Using vdW-DF-C09 as implemented in SIESTA, we computed the maximum atomic spin moment and maximum gap near the Fermi level of 17 point defects in crystals that contain oxygen. The table below summarizes these values. Before these calculations, the structures had been relaxed with r2SCAN.

| crystal | crystal structure | defect | max. spin moment of an atom (μB) | max. gap near the Fermi level (eV) |
|---|---|---|---|---|
| SiO2 | P3_221 | Ga-doped, cell of 27 atoms | 0.21 | 5.28 |
| Sc2AlGaO6 | R3 | Al vacancy, cell of 39 atoms | 0.52 | 3.84 |
| K2MoO4 | C2/m | Ba-doped, cell of 28 atoms | 0.58 | 3.55 |
| ZrHfO4 | P-4m2 | Zr vacancy, cell of 47 atoms | 0.66 | 3.43 |
| ZrHf3O8 | Amm2 | Nb-doped, cell of 24 atoms | 0.76 | 3.33 |
| SrWO4 | I4_1/a | N-doped, cell of 24 atoms | 0.73 | 3.07 |
| Y2O3 | P-3m1 | 11.1% N | 0.77 | 2.81 |
| CaTiGeO5 | C2/c | Ga-doped, cell of 32 atoms | 0.26 | 2.69 |
| HfTi2GeO8 | P3 | 12.5% N | 0.72 | 2.58 |
| LuYTa2O8 | C2 | Mo-doped, cell of 24 atoms | 0.72 | 2.45 |
| Na2MgC2O6 | R-3 | Hg-doped, cell of 44 atoms | 0.44 | 2.42 |
| MgZnO2 | Pmc2_1 | Mg vacancy, cell of 31 atoms | 0.35 | 2.17 |
| ZrHfSi2O8 | Cm | 25% V | 0.92 | 1.96 |
| Sr2ZrTiO6 | I4/m | N-doped, cell of 30 atoms | 0.59 | 1.83 |
| LiNbO3 | R3c | Cr-doped, cell of 40 atoms | 0.90 | 1.80 |
| Zr2HfTiO8 | Cmmm | N-doped, cell of 24 atoms | 0.61 | 1.79 |
| Zr3TiO8 | P-43m | Bi-doped, cell of 48 atoms | 0.19 | 1.50 |

The maximum gap near the Fermi level ranges from 1.50 eV for Bi-doped Zr3TiO8 up to 5.28 eV for Ga-doped SiO2. The data give no clear sign that the maximum gap near the Fermi level depends on the maximum atomic spin moment in this set. Of the entries, 5 crystals contain titanium, and their mean maximum gap near the Fermi level is 2.08 eV, whereas the remaining crystals average 3.01 eV. With an almost equal maximum atomic spin moment, 0.58 μB for Ba-doped K2MoO4 and 0.59 μB for N-doped Sr2ZrTiO6, the two crystals still differ clearly in their maximum gap near the Fermi level: 3.55 eV against 1.83 eV.